The table below lists the distance to the site's neighbours and substitution energy of 14 tin-doped crystals, calculated with r2SCAN+D3(BJ) in the unnamed code.

| crystal | crystal structure | defect | mean distance to neighbours (Å) | substitution energy (eV) |
|---|---|---|---|---|
| GeBiTe3 | P-31m | Sn-doped, cell of 30 atoms | 3.1211 | 0.177 |
| SbTe | P-3m1 | Sn-doped, cell of 48 atoms | 3.1087 | -0.421 |
| Bi3Se4 | R-3m | Sn-doped, cell of 28 atoms | 3.0360 | -0.581 |
| InHg | R-3m | Sn-doped, +2.4% biaxial strain in the (0001) plane, cell of 32 atoms | 3.0252 | 0.294 |
| InPd3 | I4/mmm | Sn-doped, cell of 32 atoms | 2.8125 | -0.106 |
| Ba2MgGa7 | P-4m2 | Sn-doped, cell of 40 atoms | 2.7616 | -0.114 |
| Ga3InSe4 | P3m1 | Sn-doped, cell of 32 atoms | 2.6774 | 1.601 |
| MoSe2 | P6_3/mmc | Sn-doped, cell of 24 atoms | 2.6641 | 4.555 |
| BaSi2 | P4_332 | Sn-doped, cell of 48 atoms | 2.6412 | 0.045 |
| Al4Se3S | P3m1 | Sn-doped, cell of 32 atoms | 2.6329 | 1.892 |
| SiS2 | Ibam | Sn-doped, cell of 48 atoms | 2.3835 | 1.458 |
| Hf5NbC6 | P-3m1 | Sn-doped, cell of 48 atoms | 2.3179 | 5.417 |
| KNbO3 | Amm2 | Sn-doped, cell of 40 atoms | 2.0620 | 6.012 |
| GeO2 | P4_2/mnm | Sn-doped, cell of 48 atoms | 2.0081 | 0.439 |

Crystals with a higher substitution energy tend to have a smaller distance to the site's neighbours. Compare Sn-doped MoSe2 and Sn-doped GeO2: the substitution energy is 4.555 eV for Sn-doped MoSe2 and 0.439 eV for Sn-doped GeO2, so Sn-doped MoSe2 has the higher substitution energy. Its distance to the site's neighbours, however, is larger: 2.6641 Å against 2.0081 Å. The tendency fails for Sn-doped GeBiTe3 and Sn-doped Ba2MgGa7 too. Although the substitution energy of Sn-doped GeBiTe3, 0.177 eV, is higher than that of Sn-doped Ba2MgGa7, -0.114 eV, the distance to the site's neighbours of Sn-doped GeBiTe3, 3.1211 Å, is larger than that of Sn-doped Ba2MgGa7, 2.7616 Å. The distance to the site's neighbours is largest for Sn-doped GeBiTe3 and smallest for Sn-doped GeO2, at 3.1211 Å and 2.0081 Å respectively. The defect energies are for neutral defects, with atoms exchanged with the pure elements.